# Shear modulus, minimum optical phonon frequency and bulk modulus for a set of crystals that contain zinc

Here you find 13 crystals that contain zinc. For each of them, the shear modulus, minimum optical phonon frequency and bulk modulus were calculated with PET-OMat-S in UPET, and the table shows the results.

```
crystal              shear modulus (GPa)  min. optical phonon at Γ (cm⁻¹)  bulk modulus (GPa)
MnZn2NiTe4 (Pmm2)                     11                               37               45.08
ZnMo3N (Pm-3m)                       106                              −35              237.89
Li2ZnAg4Pb (R-3m)                     15                               37               57.54
Zn5HgTeSe5 (P3m1)                     22                               23               49.42
Zr6ZnNi (Pm-3)                        25                               75               94.19
Zn2Hg3Se2S3 (Cm)                      20                               24               51.56
Mg3Zn3Cd2Te8 (Cmm2)                   15                               37               36.79
Zn5CuO6 (P3m1)                        39                               46              125.05
Zn2Fe3Ni5 (P4/mmm)                    74                               66              161.39
ZnFeNiAg (Pmm2)                       43                               88              124.23
NbV2Zn (Ama2)                         36                               94              145.76
BaZn2Ga2 (P4/nmm)                     25                               48               42.90
Mg4ZnPd (C2/m)                        25                               50               49.81
```

As a tendency, a crystal with a higher bulk modulus also has a higher shear modulus. Li2ZnAg4Pb and BaZn2Ga2 go against this tendency. The bulk modulus is 57.54 GPa for Li2ZnAg4Pb and 42.90 GPa for BaZn2Ga2, so it is higher for Li2ZnAg4Pb, but the shear modulus of Li2ZnAg4Pb is lower: 15 GPa compared with 25 GPa. Averaged over the 3 crystals that contain tellurium, the bulk modulus comes to 43.76 GPa. The other crystals average 109.03 GPa. In the phonon table, a negative frequency stands for an imaginary one. An imaginary frequency means that the structure is not stable in this form. These calculations cannot decide whether each crystal can be made in practice, and a few of them exist only on paper.